# Formation energy and minimum direct gap of crystals of three elements

The formation energy and minimum direct gap given here for 16 crystals of three elements come from PBE calculations in CP2K.

| crystal | structure | formation energy (eV/atom) | minimum direct gap (eV) |
|---|---|---|---|
| Mg2CdO3 | I-4m2 | -1.993 | 1.4 |
| Si5Ge2C | I-4 | 0.087 | 0.3 |
| Ti2N2O | Cc | -1.877 | 1.4 |
| TiZnO3 | R3c | -2.351 | 2.9 |
| LaScO3 | I4/mcm | -3.447 | 3.2 |
| La3LuO6 | P3m1 | -3.325 | 4.0 |
| SrIBr | P4/nmm | -1.982 | 3.3 |
| RhAgO2 | R-3m | -0.532 | 0.6 |
| AlIn5P6 | P3m1 | -0.297 | 0.7 |
| CaSnS3 | R3m | -0.749 | 0.5 |
| KIO4 | I4_1/a | -0.515 | 2.6 |
| Si3GeO8 | Pmm2 | -2.262 | 3.4 |
| NbBiO4 | I-4m2 | -1.941 | 1.9 |
| GaSbTe3 | Cc | -0.156 | 0.6 |
| Al4GaSb5 | R3m | -0.190 | 0.6 |
| Si3Ge2C5 | R3m | 0.055 | 3.1 |

Crystals with a higher formation energy mostly have a smaller minimum direct gap. The tendency fails for Si3Ge2C5 compared with CaSnS3: formation energy 0.055 eV/atom against -0.749 eV/atom, yet minimum direct gap 3.1 eV against 0.5 eV, so its minimum direct gap is larger despite its higher formation energy.

Mg2CdO3 and SrIBr have nearly the same formation energy (-1.993 eV/atom and -1.982 eV/atom) but clearly different minimum direct gap (1.4 eV and 3.3 eV). Averaged over the 9 crystals that contain oxygen, the formation energy is -2.027 eV/atom. Over the others it is -0.462 eV/atom. The formation energy is highest for Si5Ge2C and lowest for LaScO3, at 0.087 eV/atom and -3.447 eV/atom.